# Data brief: work function and density of states near the Fermi level of films with (11-20) faces

This brief covers 7 films with (11-20) faces. For each, it gives work function and density of states near the Fermi level. The values come from PBE calculations run in GPAW. The geometries are PBEsol-relaxed.

| crystal | crystal structure | film | work function (eV) | DOS within 0.2 eV of the Fermi level (states/eV per atom) |
|---|---|---|---|---|
| ZnCu(11-20) | R-3m | 3.9 Å | 4.0 | 0.44 |
| Y(11-20) | hcp | 10.8 Å | 3.0 | 1.95 |
| CoIrSi4(11-20) | R-3m | 3.9 Å | 4.8 | 0.47 |
| Ag2F(11-20) | CdI2 type | 7.4 Å | 4.4 | 0.13 |
| SnPb(11-20) | R-3m | 10.2 Å | 3.8 | 0.55 |
| Ca2N(11-20) | R-3m | 10.7 Å | 2.3 | 0.36 |
| Li2Pt(11-20) | P6/mmm | 12.5 Å | 3.5 | 0.26 |

There is no clear pattern between the density of states near the Fermi level and the work function in this data.